Computed distance to the site's neighbours and change in volume per atom for point defects in crystals that contain cadmium

We consider 10 point defects in crystals that contain cadmium. Their distance to the site's neighbours and change in volume per atom were calculated at the PBE level with GPAW and are listed in the table.

| crystal | crystal structure | defect | mean distance to neighbours (Å) | change in volume (%) |
|---|---|---|---|---|
| CdSe | wurtzite | 12.5% I | 3.06 | 6.12 |
| Al7Cd | P2/m | 2.38% Zn | 2.88 | -0.03 |
| CaCdF4 | P4/mmm | Na-doped, cell of 24 atoms | 2.47 | 0.35 |
| ZnCdO2 | Pmm2 | 25% In, +1% biaxial strain in the (100) plane | 2.14 | 0.55 |
| ZrCd2 | cubic Laves | Ag-doped, cell of 24 atoms | 2.79 | -0.50 |
| Li2ZnCdP2 | R3m | 14.3% Bi | 3.00 | 2.57 |
| Ga2CdSe4 | C2 | 25% Si, +1.5% biaxial strain in the (110) plane | 2.39 | 0.42 |
| MgZn2CdO4 | P3m1 | 12.5% N | 2.07 | -0.59 |
| Cd4Te3Se | P-43m | 8.33% Bi | 2.87 | 0.45 |
| Cd2SeS | R-3m | 25% Br | 2.95 | 2.02 |

- Among these crystals, CdSe with 12.5% I has the largest change in volume per atom, 6.12 %, and MgZn2CdO4 with 12.5% N the smallest, -0.59 %.
- In general, the distance to the site's neighbours is larger where the change in volume per atom is larger, with some exceptions.
- An example that departs from the trend is ZnCdO2 with 25% In. Its change in volume per atom of 0.55 % lies above the -0.03 % of Al7Cd with 2.38% Zn, yet its distance to the site's neighbours is smaller: 2.14 Å against 2.88 Å.
- Taking only the 4 crystals that contain selenium, the mean change in volume per atom comes to 2.25 %. Over all other entries it is 0.39 %.